We consider 19 crystals that contain hafnium. Their Young's modulus and volume per atom were calculated with the unnamed plane-wave code at the r2SCAN+rVV10 level and are listed below.

| crystal | structure | Young's modulus (GPa) | volume per atom (Å³) |
|---|---|---|---|
| HfAl2PbO6 | P4/mmm | 342.19 | 10.1 |
| HfPdS4 | P2/m | 57.37 | 20.5 |
| Hf2SeS3 | P3m1 | 64.43 | 23.1 |
| HfGeSn2O8 | Pm | 128.65 | 12.9 |
| HfZnGe2O5 | P3m1 | 48.78 | 14.8 |
| HfTe5 | Cmcm | 31.28 | 33.7 |
| Lu2Hf2O7 | Fd-3m | 264.55 | 12.5 |
| HfPt3Se8 | C2/m | 49.41 | 23.1 |
| MgHfAl2O6 | P4/mmm | 333.33 | 9.4 |
| HfAl2SnO6 | P4/mmm | 336.03 | 10.0 |
| CaHfAl2O6 | P4/mmm | 372.00 | 9.6 |
| Sr2HfGeO6 | Fm-3m | 290.88 | 12.2 |
| Hf3Te5Se | R3 | 49.84 | 30.1 |
| HfIr3 | Cu3Au type | 440.93 | 15.2 |
| Sr2HfPbO6 | Fm-3m | 211.53 | 14.4 |
| HfN | rock salt | 429.57 | 11.5 |
| SrHfAl2O6 | P4/mmm | 369.09 | 9.9 |
| HfCl4 | P2/c | 20.64 | 26.8 |
| HfTiPb2O6 | P4mm | 150.32 | 13.4 |

- HfIr3 shows the highest Young's modulus in the table (440.93 GPa), while the lowest belongs to HfCl4 (20.64 GPa).
- A tendency can be seen in the table: a larger volume per atom mostly comes with a lower Young's modulus.
- Not every pair follows this pattern. For HfIr3 the volume per atom is 15.2 Å³ and for MgHfAl2O6 it is 9.4 Å³, so HfIr3 has the larger volume per atom, yet the Young's modulus of HfIr3, 440.93 GPa, is higher than the 333.33 GPa of MgHfAl2O6.

Calculations such as these say nothing about whether each crystal can be made, and some of the crystals exist only on paper.